The following table gives calculated surface energy and density of states near the Fermi level for 15 films that contain aluminium. The calculations used PBEsol as implemented in GPAW.

```
crystal          crystal structure    film  surface energy (J/m²)  DOS within 0.2 eV of the Fermi level (states/eV per atom)
Li2AlAg(110)                 F-43m   4.4 Å                  0.875                                                       0.32
Li5Al4(10-10)                P-3m1   7.7 Å                  0.977                                                       0.35
Al6Ag(11-20)                   R-3   7.5 Å                  1.051                                                       0.36
AlCu(10-10)                   R-3m   6.3 Å                  1.139                                                       0.33
LaYAl6(11-20)                P-6m2  12.9 Å                  1.301                                                       0.48
Al4CuPt(110)                  Cmme   6.6 Å                  1.321                                                       0.39
ScAl(110)                CsCl type  16.6 Å                  1.465                                                       0.56
MnAlGe(100)                 P4/nmm   7.7 Å                  1.679                                                       0.67
Zr2ZnAl2Ni(010)               C2/m   3.8 Å                  1.826                                                       0.98
AlB2(10-11)                 P6/mmm   6.1 Å                  1.924                                                       0.29
TiAl3(100)                  I4/mmm   7.6 Å                  1.981                                                       0.74
TiAlNiRu(110)                 P4mm  10.7 Å                  2.081                                                       0.44
AlGaCo2(110)                P4/mmm   4.0 Å                  2.198                                                       1.58
AlFe2Co(110)                P4/mmm   7.7 Å                  2.357                                                       1.03
TaMn2Al(110)               Heusler   6.3 Å                  2.738                                                       0.94
```

Where the density of states near the Fermi level is higher, the surface energy is usually higher too. LaYAl6(11-20) has a higher density of states near the Fermi level than AlB2(10-11) (0.48 states/eV per atom against 0.29 states/eV per atom), yet its surface energy is lower, at 1.301 J/m² against 1.924 J/m². TaMn2Al(110) shows the highest surface energy in the table (2.738 J/m²), while Li2AlAg(110) shows the lowest surface energy (0.875 J/m²).